Silver-doped crystals: substitution energy, distance to the site's neighbours and change in volume per atom

For 8 silver-doped crystals, substitution energy, distance to the site's neighbours and change in volume per atom were computed at the PET-OMat-S level with UPET 0.3.1, as listed below.

```json
[
  {"crystal": "Ge2Sn4Te5Se", "crystal structure": "P3m1", "defect": "Ag-doped, cell of 36 atoms", "substitution energy (eV)": 0.44, "mean distance to neighbours (Å)": 3.1300, "change in volume (%)": -1.835},
  {"crystal": "MgIn2", "crystal structure": "I4/mmm", "defect": "Ag-doped, cell of 27 atoms", "substitution energy (eV)": 0.18, "mean distance to neighbours (Å)": 3.2007, "change in volume (%)": -0.740},
  {"crystal": "LiCdPt6", "crystal structure": "P4/mmm", "defect": "Ag-doped, cell of 32 atoms", "substitution energy (eV)": 0.77, "mean distance to neighbours (Å)": 2.8324, "change in volume (%)": -0.446},
  {"crystal": "MgW", "crystal structure": "Cmmm", "defect": "Ag-doped, −1% biaxial strain in the (010) plane, cell of 36 atoms", "substitution energy (eV)": 0.04, "mean distance to neighbours (Å)": 2.9705, "change in volume (%)": -0.303},
  {"crystal": "Ni3Pt", "crystal structure": "Cu3Au type", "defect": "Ag-doped, cell of 32 atoms", "substitution energy (eV)": 1.07, "mean distance to neighbours (Å)": 2.6049, "change in volume (%)": 0.353},
  {"crystal": "BaCu2As2", "crystal structure": "I4/mmm", "defect": "Ag-doped, cell of 25 atoms", "substitution energy (eV)": 0.26, "mean distance to neighbours (Å)": 2.6498, "change in volume (%)": 1.148},
  {"crystal": "NiSi2", "crystal structure": "fluorite", "defect": "Ag-doped, cell of 24 atoms", "substitution energy (eV)": 0.68, "mean distance to neighbours (Å)": 2.5000, "change in volume (%)": 1.279},
  {"crystal": "Y2NiPtBi2", "crystal structure": "R3m", "defect": "Ag-doped, cell of 24 atoms", "substitution energy (eV)": 0.69, "mean distance to neighbours (Å)": 2.9583, "change in volume (%)": 2.355}
]
```

The change in volume per atom ranges from -1.835 % for Ag-doped Ge2Sn4Te5Se to 2.355 % for Ag-doped Y2NiPtBi2. As a rule, the entries with larger changes in volume per atom show smaller distances to the site's neighbours. Counterexample: Ag-doped Y2NiPtBi2, change in volume per atom 2.355 %, distance to the site's neighbours 2.9583 Å, against Ag-doped Ni3Pt, change in volume per atom 0.353 %, distance to the site's neighbours 2.6049 Å. The change in volume per atom is larger for Ag-doped Y2NiPtBi2, the distance to the site's neighbours larger. Averaged over the 3 crystals that contain nickel, the change in volume per atom is 1.329 %. The remaining entries average -0.435 %.